Calculated density of states near the Fermi level and mean nearest-neighbour distance of films with (001) faces

Below are 7 films with (001) faces with their density of states near the Fermi level and mean nearest-neighbour distance, each calculated in VASP 6.6.1 using LDA.

\begin{tabular}{lrrrr}
\hline
crystal & crystal structure & film & DOS within 0.2 eV of the Fermi level (states/eV per atom) & mean nearest-neighbour distance (Å) \\
\hline
Mg2TeO(001) & – & 8 Å, Te at the surface & 0.30 & 2.3667 \\
Ag(001) & fcc & 4.0 Å & 0.32 & 2.7746 \\
HfN(001) & rock salt & 6.8 Å & 0.34 & 2.1744 \\
Sn(001) & fcc & 9.5 Å & 0.51 & 3.2142 \\
VO2(001) & rutile & 8.2 Å & 0.51 & 1.8068 \\
PtMo(001) & – & 10 Å, Pt at the surface & 0.93 & 2.6776 \\
W(001) & bcc & 4.7 Å & 1.82 & 2.6515 \\
\hline
\end{tabular}

At the top in density of states near the Fermi level stands W(001) with 1.82 states/eV per atom, at the bottom Mg2TeO(001) with 0.30 states/eV per atom. No clear trend links density of states near the Fermi level to mean nearest-neighbour distance in this table.